Lattice parameter c, band gap and volume per atom for a set of crystals of the CdI2 type

This table holds 12 crystals of the CdI2 type. For each one it gives the lattice parameter c, band gap and volume per atom, as calculated with PBE+rVV10L in VASP.

\begin{tabular}{lrrr}
\hline
crystal & c (Å) & band gap (eV) & volume per atom (Å³) \\
\hline
Nb2C & 4.97 & 0.0 & 14.0 \\
PtSe2 & 5.02 & 0.0 & 20.8 \\
MoSe2 & 6.69 & 0.0 & 20.8 \\
TiSe2 & 6.06 & 0.0 & 21.7 \\
MgCl2 & 6.01 & 5.4 & 23.0 \\
SnS2 & 6.03 & 1.4 & 23.6 \\
RhTe2 & 5.39 & 0.0 & 24.1 \\
HfSe2 & 6.28 & 0.4 & 25.4 \\
ZrSe2 & 6.23 & 0.2 & 25.6 \\
MgBr2 & 6.42 & 4.3 & 27.4 \\
HfTe2 & 6.73 & 0.0 & 30.0 \\
MgI2 & 6.99 & 3.5 & 35.0 \\
\hline
\end{tabular}

The table shows a trend. When the lattice parameter c is larger, the volume per atom is mostly larger too. Among the departures from this tendency is MoSe2. Its lattice parameter c of 6.69 Å exceeds the 5.39 Å of RhTe2, whereas its volume per atom (20.8 Å³) is smaller than the 24.1 Å³ found for RhTe2.